The table below lists the mean nearest-neighbour distance and minimum direct gap of 10 films that contain gallium, as calculated with r2SCAN in VASP.

```
crystal	crystal structure	film	mean nearest-neighbour distance (Å)	minimum direct gap (eV)
GaAlN2(100)	Pca2_1	10.9 Å	1.85	2.7
AlGa2As2P(010)	Cm	4.0 Å	2.33	2.3
AlGa2As3(11-20)	P3m1	4.0 Å	2.39	2.2
Al2GaAsP2(010)	Imm2	7.8 Å	2.35	2.0
GaInP2(11-20)	R3m	8.0 Å	2.39	1.9
Al2GaSb2As(010)	Imm2	19.1 Å	2.53	1.0
Ga2InAs3(010)	Imm2	18.7 Å	2.47	0.9
AlGa3InP5(11-20)	R3m	5.9 Å	2.35	0.9
AlGa2Sb3(11-20)	P3m1	6.6 Å	2.65	0.7
Ga3In2Sb5(100)	Imm2	6.7 Å	2.69	0.6
```

On the whole, crystals with a larger minimum direct gap have a smaller mean nearest-neighbour distance. The tendency does not hold in every case. Compare AlGa2As3(11-20) and AlGa3InP5(11-20): the former has the larger minimum direct gap (2.2 eV against 0.9 eV), but its mean nearest-neighbour distance is larger (2.39 Å against 2.35 Å).